### Calculated net spin moment per atom, degree of spin polarisation near the Fermi level and density of states near the Fermi level for crystals that contain iron

For 11 crystals that contain iron, we calculated the net spin moment per atom, degree of spin polarisation near the Fermi level and density of states near the Fermi level with TPSS, using VASP. The results are collected in the following table. For the geometry, we used structures that had already been relaxed with PBEsol.

```
crystal      structure  net moment per atom (μB)  degree of spin polarisation (%)  DOS within 0.2 eV of the Fermi level (states/eV per atom)
CrAl2FeGe2       P-4m2                      0.48                            28.50                                                      0.383
Fe6NiPt         P4/mmm                      2.14                            62.10                                                      0.903
FeNi           WC type                      1.57                            55.14                                                      0.830
LaFeO3            Imma                      0.60                            63.21                                                      0.513
MnFeNi6         P4/mmm                      1.24                            39.57                                                      0.661
FeHSe2            Cmcm                      0.14                            22.95                                                      0.588
MnFe2Ni2Pt3       Pmmm                      1.46                            39.80                                                      0.759
FePt3             Cmmm                      1.02                            33.65                                                      0.939
Fe2CoPt           Pmmm                      1.84                            62.99                                                      0.993
SrZrFe2O6       P4/mmm                      0.25                            68.03                                                      0.531
ZrFeH2            Cmmm                      0.23                            12.02                                                      0.587
```

Of all crystals here, FeHSe2 comes out with the smallest net spin moment per atom, 0.14 μB. At the other end is Fe6NiPt, with 2.14 μB. On the whole, a larger net spin moment per atom tends to come with a higher density of states near the Fermi level. This does not hold for CrAl2FeGe2 and FeHSe2. The net spin moment per atom of CrAl2FeGe2 is larger (0.48 μB against 0.14 μB), but its density of states near the Fermi level of 0.383 states/eV per atom is lower than the 0.588 states/eV per atom of FeHSe2. If you take only the 4 crystals that contain platinum, the mean net spin moment per atom is 1.61 μB, compared with 0.64 μB for the rest.